### Crystals that contain oxygen: band gaps

Calculated band gaps for 15 crystals that contain oxygen. Method: LAK. Code: VASP. Crystal structures: relaxed with r2SCAN first. The values here were calculated on those. Mean atomic mass here is a formula value, not an output of the runs.

```
crystal,structure,mean atomic mass (u),band gap (eV)
BaSrNb2O6,P4/mmm,50.7,0.00
TaO2,rutile,71.0,0.00
Sr2TaFeO6,P4/mmm,50.8,0.00
VMoO5,I4mm,32.4,0.00
HfNb2Pb3O9,Cmmm,75.3,0.00
WMoO6,P4mm,47.0,0.64
NaNbO3,P4/mbm,32.8,2.29
Zr2SiSnO8,Pmmm,38.1,2.34
InAgW2O8,P2/c,59.9,2.34
Ba3PdO4,I4/mmm,72.8,2.63
KNbO3,R3m,36.0,2.90
Sr2ZrTiO6,Fm-3m,41.0,3.11
Y4Zr3HfO14,R-3m,46.9,3.63
Lu2TaNbO8,C2,62.6,4.19
ZrHfO4,Cmmm,55.6,4.23
```

No clear link between mean atomic mass and band gap in this table. VMoO5 and NaNbO3 have nearly the same mean atomic mass (32.4 u and 32.8 u). Their band gaps differ clearly: 0.00 eV and 2.29 eV. The 4 crystals that contain zirconium average 3.33 eV in band gap. The others average 1.36 eV.